## Values of distance to the site's neighbours, gap between filled and empty levels and maximum atomic spin moment for phosphorus-doped crystals that contain oxygen

This table contains calculated distance to the site's neighbours, gap between filled and empty levels and maximum atomic spin moment for 7 phosphorus-doped crystals that contain oxygen. Method: r2SCAN. Code: unnamed code.

```
crystal	crystal structure	defect	mean distance to neighbours (Å)	gap between filled and empty levels (eV)	max. spin moment of an atom (μB)
ZrTiO4	Pmc2_1	P-doped, cell of 24 atoms	2.6936	1.2	0.45
Y2TaNbO8	C2	P-doped, cell of 24 atoms	2.4169	0.9	0.39
SrZrO3	Pnma	P-doped, cell of 40 atoms	2.4691	0.9	0.48
BaWO4	I4_1/a	P-doped, cell of 24 atoms	2.2687	0.8	0.41
Ba2LaTaO6	R-3	P-doped, cell of 30 atoms	2.5788	0.3	0.52
CuScO2	P6_3/mmc	P-doped, cell of 32 atoms	1.9692	0.0	0.22
MgAl2O4	spinel	P-doped, cell of 56 atoms	2.3280	0.0	0.42
```

P-doped ZrTiO4 has the largest distance to the site's neighbours in the table, 2.6936 Å. The smallest is that of P-doped CuScO2, 1.9692 Å. The table shows a broad positive relation between maximum atomic spin moment and distance to the site's neighbours: a larger maximum atomic spin moment usually accompanies a larger distance to the site's neighbours. A deviation: P-doped SrZrO3 has maximum atomic spin moment 0.48 μB and distance to the site's neighbours 2.4691 Å, while P-doped ZrTiO4 has maximum atomic spin moment 0.45 μB and distance to the site's neighbours 2.6936 Å. Although the maximum atomic spin moment of P-doped SrZrO3 is larger, its distance to the site's neighbours is smaller.